Table of ionisation energy, electron affinity, band gap and surface energy for films with (010) faces

This table holds 17 films with (010) faces. For each one it gives the ionisation energy, electron affinity, band gap and surface energy, as calculated with r2SCAN in GPAW.

| crystal | crystal structure | film | ionisation energy (eV) | electron affinity (eV) | band gap (eV) | surface energy (J/m²) |
|---|---|---|---|---|---|---|
| YNbO4(010) | Imm2 | 13.2 Å | 6.889 | 2.7 | 4.226 | 0.8 |
| SnSiO4(010) | P2_12_12 | 4.9 Å | 8.409 | 4.7 | 3.724 | 0.9 |
| TaNbO5(010) | P2_1/m | 3.8 Å | 7.062 | 3.9 | 3.190 | 0.7 |
| Al2Se3(010) | Cc | 6.7 Å | 6.155 | 3.6 | 2.559 | 0.1 |
| TlBS3(010) | P2_1/c | 5.9 Å | 4.947 | 2.5 | 2.458 | 0.1 |
| BeCd4Te3Se2(010) | Cm | 8.6 Å | 5.781 | 3.8 | 2.005 | 0.3 |
| BaAg2SnS4(010) | I222 | 10.7 Å | 5.597 | 4.0 | 1.588 | 0.3 |
| Ta2O5(010) | Cmmm | 19.7 Å | 5.880 | 4.5 | 1.404 | 0.8 |
| PbSnS2(010) | Amm2 | 10.3 Å | 4.999 | 3.8 | 1.177 | 0.4 |
| TiGeO4(010) | Cmmm | 9.6 Å | 7.768 | 6.6 | 1.153 | 1.3 |
| ZnCu2GeSe2S2(010) | Pmn2_1 | 13.2 Å | 5.013 | 4.1 | 0.910 | 0.2 |
| Sr3As4(010) | Fdd2 | 8.9 Å | 3.379 | 2.5 | 0.898 | 0.5 |
| AlGa4As5(010) | Cm | 6.0 Å | 5.372 | 4.8 | 0.577 | 0.8 |
| IrAs2(010) | P2_1/c | 6.1 Å | 5.148 | 4.6 | 0.562 | 1.4 |
| Pb4Te2SeS(010) | C2/m | 11.0 Å | 4.617 | 4.2 | 0.450 | 0.4 |
| Al2InSb3(010) | Imm2 | 6.7 Å | 5.000 | 4.8 | 0.233 | 0.7 |
| B3SbAs2(010) | Imm2 | 20.9 Å | 4.826 | 4.7 | 0.168 | 1.6 |

In most cases, a crystal with a higher ionisation energy also has a larger band gap. This is a tendency, not a law. Among the departures from this tendency is TiGeO4(010). Its ionisation energy of 7.768 eV exceeds the 4.947 eV of TlBS3(010), whereas its band gap (1.153 eV) is smaller than the 2.458 eV found for TlBS3(010).

TlBS3(010) and Al2InSb3(010) have nearly the same ionisation energy: 4.947 eV and 5.000 eV. Their band gap differs clearly, 2.458 eV against 0.233 eV. Of the crystals here, 5 contain oxygen. For them the mean band gap is 2.739 eV, against 1.132 eV for the others. The band gap ranges from 0.168 eV for B3SbAs2(010) to 4.226 eV for YNbO4(010).